# Calculated values of degree of spin polarisation near the Fermi level and maximum atomic spin moment across crystals that contain cobalt

Using vdW-DF-C09 as implemented in SIESTA 5.4.2, we computed the degree of spin polarisation near the Fermi level and maximum atomic spin moment of 11 crystals that contain cobalt. The table below summarizes these values. The calculations start from structures that had already been relaxed with PBE.

| crystal | degree of spin polarisation (%) | max. spin moment of an atom (μB) |
|---|---|---|
| Co2Ru (CdI2 type) | 24 | 1.4 |
| CoCu7 (Pmmm) | 47 | 1.5 |
| Mn7Co (Pmmm) | 12 | 1.8 |
| CoPt (R-3m) | 67 | 1.9 |
| Co6Pd (C2/m) | 73 | 1.7 |
| Mn2CoAgSb2 (R3m) | 74 | 4.0 |
| Fe2Co2N (P4/mmm) | 41 | 2.3 |
| Co2Cu4Ag (C2/m) | 65 | 1.6 |
| CoNi2Pt3Si3 (P3m1) | 63 | 1.8 |
| CoRh (R-3m) | 22 | 1.8 |
| AlCoAgPt (P4mm) | 56 | 1.0 |

The highest degree of spin polarisation near the Fermi level in the table belongs to Mn2CoAgSb2 (74 %), and the lowest belongs to Mn7Co (12 %). No clear connection between the degree of spin polarisation near the Fermi level and the maximum atomic spin moment emerges from these values. With an almost equal degree of spin polarisation near the Fermi level, 73 % for Co6Pd and 74 % for Mn2CoAgSb2, the two crystals still differ clearly in their maximum atomic spin moment: 1.7 μB against 4.0 μB.